# Calculated maximum atomic spin moment and maximum gap near the Fermi level for point defects in crystals that contain aluminium

The maximum atomic spin moment and maximum gap near the Fermi level given here for 7 point defects in crystals that contain aluminium are results of PW91 calculations carried out with SIESTA 5.4.2. Relaxation of the crystal structures had been carried out with PBE in advance.

```
crystal	crystal structure	defect	max. spin moment of an atom (μB)	max. gap near the Fermi level (eV)
Be2Al3GaO8	Pm	Al vacancy (site 1 of 3), cell of 41 atoms	1.02	2.96
BaTiAl2O6	R-3	Ge-doped, cell of 40 atoms	0.27	3.02
AlGa3O6	R3	Pb-doped, cell of 40 atoms	0.22	1.38
GaAlN2	P3m1	Al vacancy, cell of 35 atoms	0.67	1.93
NbAlO4	C2/m	N-doped, cell of 48 atoms	0.64	2.00
ScAlCl6	R-3	Ti-doped, cell of 32 atoms	0.91	2.07
LaYAl2O6	R32	Al vacancy, cell of 39 atoms	0.41	4.42
```

Among the crystals listed, the maximum gap near the Fermi level is largest for the Al vacancy in LaYAl2O6 at 4.42 eV and smallest for Pb-doped AlGa3O6 at 1.38 eV. No clear relation between the maximum atomic spin moment and the maximum gap near the Fermi level is seen in this table.